I ran 13 crystals that contain potassium through SIESTA at the vdW-DF-C09 level. The table gives their band gap, density and mean nearest-neighbour distance.

| crystal | band gap (eV) | density (g/cm³) | mean nearest-neighbour distance (Å) |
|---|---|---|---|
| KLaNb2O6 (I-42m) | 0.00 | 5.9 | 2.1470 |
| KZnF3 (cubic perovskite) | 4.11 | 4.0 | 2.1987 |
| KFeF3 (I4/mcm) | 0.00 | 3.7 | 2.1944 |
| KYSe2 (R-3m) | 1.86 | 4.2 | 2.9628 |
| K2Se (antifluorite) | 2.21 | 2.4 | 3.2880 |
| CsKMgSe2 (P-4m2) | 1.51 | 3.5 | 2.9841 |
| KNiF3 (I4/mcm) | 0.34 | 4.0 | 2.1432 |
| KNbO3 (cubic perovskite) | 1.41 | 4.7 | 2.1624 |
| KCrF3 (I4/mcm) | 0.00 | 3.6 | 2.2172 |
| KLaTi2O6 (Amm2) | 1.85 | 5.2 | 2.0940 |
| KNb2BiO6 (I-42m) | 0.00 | 6.8 | 2.1500 |
| K2AgF4 (I4/mmm) | 0.00 | 3.6 | 2.2658 |
| KNbO3 (R3m) | 1.86 | 4.7 | 2.0890 |

KZnF3 and KNbO3 (cubic perovskite) are close in mean nearest-neighbour distance (2.1987 Å, 2.1624 Å) but not in band gap (4.11 eV, 1.41 eV). I see no clear link between mean nearest-neighbour distance and band gap in this table.